## Comparing density of states near the Fermi level and defect formation energy among point defects in crystals that contain phosphorus

Below, 14 point defects in crystals that contain phosphorus are compared by their density of states near the Fermi level and defect formation energy, each calculated with PBE as implemented in VASP.

\begin{tabular}{lrrrr}
\hline
crystal & crystal structure & defect & DOS within 0.4 eV of the Fermi level (states/eV per atom) & defect formation energy (eV) \\
\hline
In3Sb2P & P3m1 & Sb-on-P antisite, cell of 24 atoms & 0.065 & -0.03 \\
Sc2PBr3 & P4/mmm & Br interstitial, cell of 25 atoms & 0.242 & 0.01 \\
ZnSnAsP & R3m & Zn-on-Sn antisite, cell of 28 atoms & 0.218 & 0.08 \\
NbCrW2P2 & P4mm & W-on-Nb antisite, cell of 24 atoms & 0.573 & 0.72 \\
CaMgHf2P4 & P4/mmm & Ca interstitial, cell of 33 atoms & 0.198 & 1.06 \\
Ni3Sn2PCl & R3m & Cl vacancy, cell of 27 atoms & 0.545 & 1.25 \\
Nb4PC2S & P-6m2 & C vacancy, +2.4\% biaxial strain in the (0001) plane, cell of 31 atoms & 0.395 & 1.41 \\
Ga2PN & P3m1 & N vacancy, cell of 35 atoms & 0.141 & 1.47 \\
Ga2SbP & R3m & P-on-Ga antisite (next to 1 P and 3 Sb), cell of 28 atoms & 0.157 & 1.65 \\
Mg2CdPI2Cl & P4/mmm & Cl vacancy, cell of 27 atoms & 0.073 & 2.49 \\
Ta2AsP & Imm2 & Ta vacancy (next to 4 As and 2 P), cell of 35 atoms & 0.373 & 3.38 \\
Sc5PN4 & R-3m & Sc vacancy (site 2 of 3), cell of 29 atoms & 0.099 & 5.91 \\
Ti2P & P-62m & Ti-on-P antisite (site 1 of 2), cell of 27 atoms & 0.843 & 6.01 \\
MoP & Amm2 & Mo interstitial, +2\% biaxial strain in the (10-10) plane, cell of 33 atoms & 0.480 & 7.88 \\
\hline
\end{tabular}

Knowing the density of states near the Fermi level of a crystal here tells us little about its defect formation energy. At one end of the range sits the Ti-on-P antisite in Ti2P, with a density of states near the Fermi level of 0.843 states/eV per atom. At the other end is the Sb-on-P antisite in In3Sb2P, with 0.065 states/eV per atom.

The energies below are for neutral defects, where atoms are exchanged with the pure elements.